### Gallium-doped crystals: maximum gap near the Fermi level, substitution energy and distance to the site's neighbours

The table below lists maximum gap near the Fermi level, substitution energy and distance to the site's neighbours for 13 gallium-doped crystals, calculated with PBEsol in VASP.

| crystal | crystal structure | defect | max. gap near the Fermi level (eV) | substitution energy (eV) | mean distance to neighbours (Å) |
|---|---|---|---|---|---|
| MgZnO2 | I-42d | Ga-doped, +0.75% biaxial strain in the (001) plane, cell of 32 atoms | 1.801 | 0.1 | 1.898 |
| MgPbSeS | R3m | Ga-doped, cell of 28 atoms | 0.463 | 0.8 | 2.896 |
| Zn3CdSeS3 | R3m | Ga-doped, cell of 32 atoms | 1.313 | 1.0 | 2.393 |
| TiO2 | I4_1/amd | Ga-doped, cell of 30 atoms | 2.268 | 6.0 | 1.970 |
| Si5Ge3 | R3m | Ga-doped, cell of 32 atoms | 0.254 | 0.4 | 2.388 |
| SiGeO4 | P-42_1m | Ga-doped, cell of 24 atoms | 3.137 | 1.2 | 1.938 |
| Zn2CdSe3 | P3m1 | Ga-doped, cell of 24 atoms | 0.401 | 1.0 | 2.541 |
| AlInO3 | R3c | Ga-doped, cell of 40 atoms | 2.340 | 3.0 | 1.999 |
| Al5InN6 | Cm | Ga-doped, cell of 24 atoms | 2.371 | 1.7 | 1.978 |
| BeO | P4_2/mnm | Ga-doped, cell of 32 atoms | 4.588 | 6.1 | 1.969 |
| MgSnO3 | R-3 | Ga-doped, cell of 40 atoms | 2.321 | 3.2 | 2.058 |
| Zn2SiO4 | I-42d | Ga-doped, cell of 28 atoms | 2.426 | 5.3 | 1.839 |
| HfSnO4 | Cmmm | Ga-doped, cell of 24 atoms | 2.432 | 7.4 | 2.017 |

As distance to the site's neighbours goes up, maximum gap near the Fermi level mostly goes down: entries with a larger distance to the site's neighbours usually show a smaller maximum gap near the Fermi level. Compare Ga-doped HfSnO4 with Ga-doped MgZnO2: distance to the site's neighbours 2.017 Å against 1.898 Å, so Ga-doped HfSnO4 has the larger distance to the site's neighbours. Its maximum gap near the Fermi level, 2.432 eV, is still larger than the 1.801 eV of Ga-doped MgZnO2. Ga-doped BeO and Ga-doped Zn2SiO4 are another exception: Ga-doped BeO has the larger distance to the site's neighbours (1.969 Å against 1.839 Å), yet its maximum gap near the Fermi level is larger (4.588 eV against 2.426 eV). The largest distance to the site's neighbours in the table belongs to Ga-doped MgPbSeS (2.896 Å), the smallest to Ga-doped Zn2SiO4 (1.839 Å). Mean distance to the site's neighbours: 2.610 Å for the 3 crystals that contain selenium, 2.005 Å for the remaining ones. The distance to the site's neighbours of Ga-doped AlInO3 (1.999 Å) is close to that of Ga-doped BeO (1.969 Å). Their maximum gap near the Fermi level values, 2.340 eV and 4.588 eV, are not. All defects are neutral. Energies refer to atoms exchanged with the pure elements.